# Computed band gaps for a set of crystals of three elements

What follows is a table of band gaps for 10 crystals of three elements, computed with GPAW at the MS2 level. The crystal structures used here had already been relaxed with rVV10 before these calculations were run. The mean atomic mass in the table is not a result of the calculations but follows directly from the chemical formula.

```
crystal  structure  mean atomic mass (u)  band gap (eV)
WMoTe4       P-6m2                   132          0.790
WMo3Te8      P-6m2                   124          0.759
WMo3Se8      P-6m2                    92          0.925
WMoS4        P-6m2                    68          0.824
WMoSe4       P-6m2                    99          0.972
CdPbTe2     P6_3mc                   144          0.857
Sn2SeS      Pmn2_1                    87          0.757
W2Te3Se       P3m1                   138          0.753
Hf3VS8       P-3m1                    70          0.000
Pb2SeS      Pmn2_1                   131          0.493
```

The band gap ranges from 0.000 eV for Hf3VS8 up to 0.972 eV for WMoSe4. The band gaps do not follow the mean atomic masses in any clear way across this set. In the series WMoS4 0.824 eV, WMoSe4 0.972 eV, WMoTe4 0.790 eV, where only one element changes as it moves down its group, the band gap does not change in one direction throughout. The mean band gap is 0.518 eV among the 4 crystals that contain sulfur and 0.843 eV among the rest.